The table below contains 8 point defects in crystals that contain mercury, together with their defect formation energy, outward shift of the neighbours and maximum shift of a host atom as calculated in UPET 0.3.1 with PET-OMat-S+D3(BJ).

| crystal | crystal structure | defect | defect formation energy (eV) | mean outward shift of neighbours (Å) | max. shift of a host atom (Å) |
|---|---|---|---|---|---|
| CdHgTeSe | P3m1 | Hg-on-Se antisite, cell of 36 atoms | 2.5 | 0.35 | 0.62 |
| Zn4HgSe2S3 | R3m | Hg-on-Zn antisite (site 4 of 4), cell of 30 atoms | 1.4 | 0.18 | 0.18 |
| SrCa3Hg2Sn2 | P-4m2 | Sr-on-Ca antisite (site 2 of 3), cell of 32 atoms | 0.0 | 0.04 | 0.06 |
| LiHgP | R3m | Hg vacancy, +3% biaxial strain in the (111) plane, cell of 23 atoms | 1.7 | 0.00 | 0.43 |
| CdHgTeS | P3m1 | Hg vacancy, cell of 35 atoms | 1.6 | -0.15 | 0.40 |
| MgZnHg3Te5 | Imm2 | Hg vacancy (site 1 of 3), cell of 29 atoms | 1.6 | -0.36 | 0.41 |
| Cd3HgTe4 | Pm | Hg vacancy, cell of 31 atoms | 1.5 | -0.38 | 0.42 |
| CdHg3Te4 | P-43m | Hg vacancy, cell of 31 atoms | 1.2 | -0.40 | 0.40 |

The table shows a tendency for the maximum shift of a host atom to be larger in crystals whose defect formation energy is higher. An exception is found in the Hg vacancy in CdHgTeS and the Hg vacancy in Cd3HgTe4: although the defect formation energy of the Hg vacancy in CdHgTeS is higher (1.6 eV against 1.5 eV), its maximum shift of a host atom is smaller than that of the Hg vacancy in Cd3HgTe4 (0.40 Å against 0.42 Å). Among these crystals, the maximum shift of a host atom of the Hg-on-Se antisite in CdHgTeSe is the largest, at 0.62 Å. That of the Sr-on-Ca antisite in SrCa3Hg2Sn2 is the smallest, at 0.06 Å.

The defects are neutral, and their energies refer to atoms exchanged with the pure elements.